This table covers 8 crystals of space group Pm that contain selenium. Their Young's modulus and mean nearest-neighbour distance were obtained from calculations with PET-OMAD-S in UPET.

```
crystal,Young's modulus (GPa),mean nearest-neighbour distance (Å)
Be3CdTe2Se2,75.3,2.3221
Mg2ZnHgTe3Se,36.4,2.6518
MgCd3Te2Se2,35.9,2.6577
Zn2Pb6Se5S3,49.5,2.6694
Ge6Sn2TeSe7,59.9,2.6859
Hg2Pb6Se5S3,42.1,2.7258
Cd2Pb2TeSe2S,39.4,2.8078
Cd2Pb6Se5S3,55.9,2.9099
```

In these crystals, the Young's modulus and the mean nearest-neighbour distance do not appear to be related in any clear way. Cd2Pb6Se5S3 shows the largest mean nearest-neighbour distance in the table (2.9099 Å), while Be3CdTe2Se2 shows the smallest mean nearest-neighbour distance (2.3221 Å).